For 13 point defects in crystals that contain indium we calculated the defect formation energy and outward shift of the neighbours with PBEsol in GPAW 26.7.0, and the table collects those values.

| crystal | crystal structure | defect | defect formation energy (eV) | mean outward shift of neighbours (Å) |
|---|---|---|---|---|
| AlIn5P6 | Cm | Al-on-In antisite (site 3 of 5), cell of 24 atoms | −0.7 | −0.12 |
| In2Bi | P-6m2 | In vacancy (11-fold site), cell of 26 atoms | 0.5 | −0.01 |
| Li3GaIn | R3m | Li-on-In antisite, cell of 35 atoms | 0.7 | −0.02 |
| AlInCu2O4 | P-3m1 | Cu vacancy, cell of 31 atoms | 1.2 | 0.06 |
| In2AsP | Pm | As-on-In antisite (site 6 of 6), cell of 24 atoms | 1.6 | −0.02 |
| GaInAs2 | P3m1 | In-on-As antisite (next to 3 Ga and 1 In), cell of 36 atoms | 1.9 | 0.11 |
| Sc3In | Cu3Au type | In vacancy, cell of 31 atoms | 2.6 | 0.02 |
| Li2InIr | F-43m | In vacancy, cell of 31 atoms | 2.8 | −0.35 |
| InCuSe2 | I-42d | Cu-on-Se antisite, cell of 32 atoms | 2.9 | −0.03 |
| Al5InAs6 | Cm | As vacancy (site 6 of 6), cell of 23 atoms | 3.5 | −0.09 |
| ZnIn2Se4 | I-4 | In vacancy (site 1 of 2), cell of 34 atoms | 3.8 | −0.54 |
| InAlN2 | P3m1 | Al vacancy (site 1 of 3), cell of 35 atoms | 8.0 | 0.42 |
| AlInO2 | P6_3/mmc | Al vacancy, cell of 31 atoms | 10.8 | 0.17 |

Defect formation energy and outward shift of the neighbours don't seem to be connected in any clear way for these crystals.